### Crystals that contain bromine: volume per atom and density

For 14 crystals that contain bromine, the table gives volume per atom and density as calculated with PET-MAD-S 1.6 in UPET. The mean atomic mass needs no calculation beyond the formula.

| crystal | mean atomic mass (u) | volume per atom (Å³) | density (g/cm³) |
|---|---|---|---|
| NaBrF2 (R-3m) | 35.22 | 18.253 | 3.20 |
| K4Br2O (I4/mmm) | 47.46 | 31.442 | 2.51 |
| K3Na2Br5 (I4/mmm) | 56.28 | 32.372 | 2.89 |
| BaMgBr2F2 (Cm) | 59.91 | 23.545 | 4.22 |
| Y2CdP2Br2 (R3m) | 73.14 | 29.370 | 4.14 |
| K2Li3TlI3Br3 (Cm) | 76.98 | 31.146 | 4.10 |
| In4Br7 (R-3m) | 92.60 | 36.037 | 4.27 |
| AgBr (wurtzite) | 93.89 | 30.428 | 5.12 |
| CuHgSBr (Pmma) | 94.03 | 24.198 | 6.45 |
| Cs2Pb2Br3Cl3 (P4mm) | 102.63 | 39.300 | 4.34 |
| CsNaPb2Br6 (P4/mmm) | 104.97 | 41.213 | 4.23 |
| CsSnIBr2 (P4/mmm) | 107.67 | 42.250 | 4.23 |
| CsSnIBr2 (Amm2) | 107.67 | 42.245 | 4.23 |
| La2I3Br3 (P-6) | 112.28 | 35.318 | 5.28 |

The volume per atom is largest for CsSnIBr2 (P4/mmm) and smallest for NaBrF2, at 42.250 Å³ and 18.253 Å³. A higher mean atomic mass tends to go with a larger volume per atom. CuHgSBr and K3Na2Br5 run against this: CuHgSBr has the higher mean atomic mass (94.03 u against 56.28 u), yet its volume per atom is smaller (24.198 Å³ against 32.372 Å³). In4Br7 and CuHgSBr have nearly the same mean atomic mass, 92.60 u and 94.03 u, but clearly different volumes per atom, 36.037 Å³ and 24.198 Å³.